Below are the mean nearest-neighbour distance, bulk modulus, Poisson's ratio and shear modulus of 15 crystals of space group Pm. All values were calculated with PBEsol in VASP 6.6.1.

| crystal | mean nearest-neighbour distance (Å) | bulk modulus (GPa) | Poisson's ratio | shear modulus (GPa) |
|---|---|---|---|---|
| Mg3CdTe4 | 2.7898 | 37.56 | 0.3589 | 11.7 |
| Y2Ti4AgAuO12 | 1.9423 | 78.99 | 0.3483 | 26.6 |
| CaHfTiPbO6 | 2.0173 | 122.02 | 0.3296 | 46.9 |
| AlIn3N4 | 2.0205 | 149.34 | 0.3106 | 64.8 |
| GaIn3Sb3P | 2.6198 | 48.26 | 0.3007 | 22.2 |
| Al2In2Sb3As | 2.6358 | 49.49 | 0.2940 | 23.6 |
| Al4SeS3 | 2.3188 | 30.91 | 0.2902 | 15.1 |
| Al2GaInSb4 | 2.6766 | 50.24 | 0.2776 | 26.2 |
| Al2Ga2Sb3P | 2.5188 | 57.27 | 0.2696 | 31.2 |
| Al3GaAs2P2 | 2.3899 | 78.37 | 0.2647 | 43.8 |
| Ga6Sb3AsP2 | 2.4628 | 62.04 | 0.2588 | 35.7 |
| CaY2Te3Se | 2.9532 | 37.85 | 0.2365 | 24.2 |
| GaIn3S4 | 2.4551 | 33.92 | 0.2318 | 22.2 |
| AlGaIn2SeS3 | 2.4431 | 34.31 | 0.2249 | 23.1 |
| Si7PbC8 | 1.8980 | 201.06 | 0.1923 | 155.7 |

Si7PbC8 had the highest bulk modulus, 201.06 GPa, and Al4SeS3 the lowest, 30.91 GPa. On the whole, the shear modulus rose with the bulk modulus, though not in every case. This did not hold for Mg3CdTe4 and GaIn3S4. Mg3CdTe4 had a higher bulk modulus (37.56 GPa, against 33.92 GPa for GaIn3S4), and yet its shear modulus was lower: 11.7 GPa against 22.2 GPa. Y2Ti4AgAuO12 and Ga6Sb3AsP2 likewise departed from the tendency. With 78.99 GPa, Y2Ti4AgAuO12 had a higher bulk modulus than Ga6Sb3AsP2, which had 62.04 GPa, but the shear modulus of Y2Ti4AgAuO12 (26.6 GPa) was lower than that of Ga6Sb3AsP2 (35.7 GPa). Across the table, the 3 crystals that contain sulfur had a mean bulk modulus of 33.05 GPa, and the others one of 81.04 GPa.

Whether all of these crystals can be made was not settled by the calculations, and some are known only on paper.